This section reports effective electron mass and formation energy of 7 crystals that contain gallium, computed with PBEsol in SIESTA.

| crystal | electron mass (mₑ) | formation energy (eV/atom) |
|---|---|---|
| AlGa3SbAs3 (Pm) | 0.03 | -0.28 |
| Sc2GaInO6 (P-6m2) | 0.39 | -2.67 |
| GaAuSiSe4 (I-4) | 0.14 | -0.32 |
| Li2AlGaTe2Se2 (P1) | 0.27 | -0.80 |
| YScAlGaN4 (Cm) | 0.39 | -1.44 |
| AlGa2As2P (I-4m2) | 0.09 | -0.38 |
| Al2GaAsP2 (P3m1) | 0.33 | -0.48 |

There is a tendency for the formation energy to be lower in crystals whose effective electron mass is larger, with some exceptions. GaAuSiSe4 and AlGa2As2P do not follow this tendency. GaAuSiSe4 has the larger effective electron mass (0.14 mₑ against 0.09 mₑ), but its formation energy (-0.32 eV/atom) is higher than that of AlGa2As2P (-0.38 eV/atom). Splitting the table by whether the crystals contain arsenic gives mean formation energies of -0.38 eV/atom for those 3 crystals and -1.31 eV/atom for the others. AlGa3SbAs3 has the highest formation energy in this set (-0.28 eV/atom). The lowest value is that of Sc2GaInO6 (-2.67 eV/atom).